Point defects in crystals that contain carbon: computed maximum shift of a host atom and outward shift of the neighbours

For 8 point defects in crystals that contain carbon, maximum shift of a host atom and outward shift of the neighbours were calculated with SevenNet-0 in SevenNet 0.13.0. The table sums up what came out.

```
crystal  crystal structure                                               defect  max. shift of a host atom (Å)  mean outward shift of neighbours (Å)
SiC                 P6_3mc           Si vacancy (site 1 of 2), cell of 31 atoms                          0.161                                  0.13
YNi2B2C             I4/mmm                         Ni vacancy, cell of 29 atoms                          0.117                                  0.11
Hf5CN4                I4/m   Hf vacancy (next to 2 C and 4 N), cell of 29 atoms                          0.146                                  0.09
TaC              rock salt                          C vacancy, cell of 31 atoms                          0.056                                  0.06
Zr3CN2               P-3m1                    C-on-N antisite, cell of 24 atoms                          0.034                                 −0.01
ZrNbCN                 R3m                    C-on-N antisite, cell of 28 atoms                          0.039                                 −0.03
Ti6Ga2C             P4/mmm          Ti vacancy (12-fold site), cell of 35 atoms                          0.239                                 −0.03
TaSiC2              P6_3mc  C vacancy (next to 1 Si and 3 Ta), cell of 31 atoms                          0.252                                 −0.13
```

The largest outward shift of the neighbours in the table belongs to the Si vacancy in SiC, at 0.13 Å, and the smallest to the C vacancy in TaSiC2, at −0.13 Å. We could not find any clear link between maximum shift of a host atom and outward shift of the neighbours in these results.